Point defects in crystals that contain oxygen compared by maximum atomic spin moment and maximum gap near the Fermi level

What follows is a table of 9 point defects in crystals that contain oxygen. For each, the maximum atomic spin moment and maximum gap near the Fermi level come from calculations with r2SCAN+rVV10, carried out in the unnamed code. Before these calculations, each structure was relaxed with another method, PBE.

```
crystal,crystal structure,defect,max. spin moment of an atom (μB),max. gap near the Fermi level (eV)
HfZnFe2O6,R3,"Zn vacancy, cell of 39 atoms",3.821,0.842
Ba2TiSnO6,Pmm2,"Fe-doped, cell of 40 atoms",2.980,0.918
AlFe2BiO6,R3,"Li interstitial, cell of 41 atoms",3.728,0.925
Li2MgMn3O8,R-3m,"Mn-on-Li antisite, cell of 28 atoms",3.793,0.962
Ba4Ti2PtO10,Cmce,"Li interstitial, cell of 35 atoms",0.481,0.987
MgZn3Cd2O6,C2,"Zn vacancy (site 1 of 2), cell of 35 atoms",0.289,1.035
Na2FeO4,Cmcm,8.33% Mg,1.485,1.097
Mg2SnO4,Imma,"In-doped, cell of 28 atoms",0.250,2.986
Na2CO3,C2/m,"Al-doped, cell of 48 atoms",0.127,3.916
```

There is a general tendency in the table for a larger maximum gap near the Fermi level to go along with a smaller maximum atomic spin moment. The tendency does not hold everywhere. Compared with Fe-doped Ba2TiSnO6, the Mn-on-Li antisite in Li2MgMn3O8 has a larger maximum gap near the Fermi level (0.962 eV against 0.918 eV) but a larger maximum atomic spin moment (3.793 μB against 2.980 μB). The 3 crystals that contain iron have a mean maximum atomic spin moment of 3.011 μB, while the rest average 1.320 μB.